Tabulated density, mean nearest-neighbour distance and formation energy of crystals of space group C2/m that contain antimony

For 11 crystals of space group C2/m that contain antimony, the density, mean nearest-neighbour distance and formation energy were calculated with PBE in the unnamed code. The values are collected in the following table. The column with the mean atomic mass is derived from the formula and not from any calculation.

\begin{tabular}{lrrrr}
\hline
crystal & density (g/cm³) & mean atomic mass (u) & mean nearest-neighbour distance (Å) & formation energy (eV/atom) \\
\hline
GaBSb2 & 6.6 & 81 & 2.632 & 0.503 \\
Ge3Sb2Te3Se3 & 5.8 & 98 & 2.849 & -0.085 \\
CsLuAg8Sb4 & 8.2 & 118 & 2.902 & -0.109 \\
Bi3Sb4Br3 & 6.4 & 135 & 2.969 & -0.111 \\
KLuAg8Sb4 & 8.1 & 112 & 2.896 & -0.157 \\
Bi3Sb4Cl3 & 6.0 & 122 & 2.875 & -0.168 \\
Ni3Sn2Sb2 & 8.3 & 94 & 2.596 & -0.181 \\
BaSrPd4Sb4 & 7.6 & 114 & 2.823 & -0.767 \\
Cd2Sb2O7 & 5.4 & 53 & 1.980 & -1.179 \\
Ca4NbSbS8 & 3.0 & 45 & 2.570 & -1.287 \\
Sr4AlSbO8 & 5.3 & 45 & 2.120 & -2.564 \\
\hline
\end{tabular}

The table shows a tendency for the mean nearest-neighbour distance to be larger in crystals whose formation energy is higher. The trend does not hold for GaBSb2 and KLuAg8Sb4. Although the formation energy of GaBSb2 is higher, at 0.503 eV/atom compared with -0.157 eV/atom, its mean nearest-neighbour distance is smaller: 2.632 Å against 2.896 Å. The highest formation energy in the table belongs to GaBSb2 (0.503 eV/atom), the lowest to Sr4AlSbO8 (-2.564 eV/atom).